### Point defects in crystals that contain fluorine: maximum gap near the Fermi level and maximum atomic spin moment

The table lists maximum gap near the Fermi level and maximum atomic spin moment for 15 point defects in crystals that contain fluorine, calculated with r2SCAN in the unnamed plane-wave code. Structures had been relaxed with PBEsol before these calculations.

| crystal | crystal structure | defect | max. gap near the Fermi level (eV) | max. spin moment of an atom (μB) |
|---|---|---|---|---|
| MnNiF4 | Cmmm | Ga-doped, cell of 24 atoms | 1.8 | 4.21 |
| Fe2TeSO8F2 | C2 | O interstitial, cell of 29 atoms | 1.6 | 3.92 |
| CoF2 | P4_2/mnm | Fe-doped, −1.6% biaxial strain in the (001) plane, cell of 24 atoms | 1.4 | 3.41 |
| Li4Co3OF8 | Cm | F vacancy (site 6 of 8), cell of 47 atoms | 0.7 | 2.62 |
| Na2AlNiF7 | Imma | Li interstitial, cell of 45 atoms | 2.7 | 1.57 |
| CuSnF6 | P-1 | In-doped, cell of 32 atoms | 1.9 | 0.96 |
| MgF2 | P4_2/mnm | Mg vacancy, cell of 23 atoms | 7.9 | 0.44 |
| K2TiF6 | P-3m1 | F interstitial, cell of 28 atoms | 4.0 | 0.39 |
| CsAs4F13 | I-4 | S-doped, cell of 36 atoms | 3.0 | 0.31 |
| RbKAl2F8 | Cmmm | Ge-doped, cell of 24 atoms | 4.2 | 0.24 |
| CsKAs2F12 | P-1 | 25% Si | 6.0 | 0.17 |
| CdPtF6 | R-3 | F interstitial, cell of 33 atoms | 2.7 | 0.16 |
| RbKAs2F12 | P-1 | Ge-doped, cell of 32 atoms | 6.1 | 0.15 |
| RbKAlAgF6 | F-43m | F vacancy, cell of 39 atoms | 2.0 | 0.15 |
| RbBF4 | Cmcm | Rb vacancy, cell of 35 atoms | 8.6 | 0.09 |

The largest maximum atomic spin moment belongs to Ga-doped MnNiF4 (4.21 μB), the smallest to the Rb vacancy in RbBF4 (0.09 μB). Crystals with a larger maximum atomic spin moment mostly have a smaller maximum gap near the Fermi level. An exception: the Mg vacancy in MgF2 has a larger maximum atomic spin moment than the F vacancy in RbKAlAgF6 (0.44 μB against 0.15 μB), while its maximum gap near the Fermi level is larger (7.9 eV against 2.0 eV). Among the 5 crystals that contain potassium, the mean maximum atomic spin moment is 0.22 μB. Among the others it is 1.77 μB.